**Calculated surface energy, electron affinity, minimum direct gap and mean nearest-neighbour distance of films with (001) faces**

The table below lists the surface energy, electron affinity, minimum direct gap and mean nearest-neighbour distance of 9 films with (001) faces, all calculated with PBEsol in VASP 6.6.1.

| crystal | crystal structure | film | surface energy (J/m²) | electron affinity (eV) | minimum direct gap (eV) | mean nearest-neighbour distance (Å) |
|---|---|---|---|---|---|---|
| RbBr(001) | rock salt | 17.0 Å | 0.1 | 1.63 | 4.234 | 3.40 |
| YAsO4(001) | I4_1/a | 11.1 Å | 0.8 | 3.73 | 3.701 | 1.81 |
| LaTaO4(001) | C2/m | 14.2 Å | 0.9 | 2.72 | 3.701 | 2.00 |
| MgS(001) | rock salt | 5.2 Å | 0.5 | 2.54 | 3.348 | 2.52 |
| ZnWO4(001) | P2/c | 9.8 Å | 1.1 | 4.95 | 3.032 | 1.85 |
| BaO(001) | rock salt | 14.0 Å | 0.4 | 1.18 | 2.050 | 2.65 |
| TiO2(001) | P4_2/mnm | 4.4 Å | 2.1 | 4.00 | 1.453 | 1.87 |
| TeO2(001) | P4_32_12 | 5.6 Å | 1.0 | 4.87 | 1.253 | 1.91 |
| PbS(001) | rock salt | 15.0 Å | 0.3 | 3.63 | 0.653 | 2.83 |

If the crystals are compared in pairs, the one with the higher surface energy mostly has the smaller mean nearest-neighbour distance. An exception is found in TiO2(001) and YAsO4(001), where the crystal with the higher surface energy, TiO2(001) (2.1 J/m² against 0.8 J/m²), has the larger mean nearest-neighbour distance, 1.87 Å against 1.81 Å. Of the crystals listed, TiO2(001) has the highest surface energy, 2.1 J/m², and RbBr(001) the lowest, 0.1 J/m².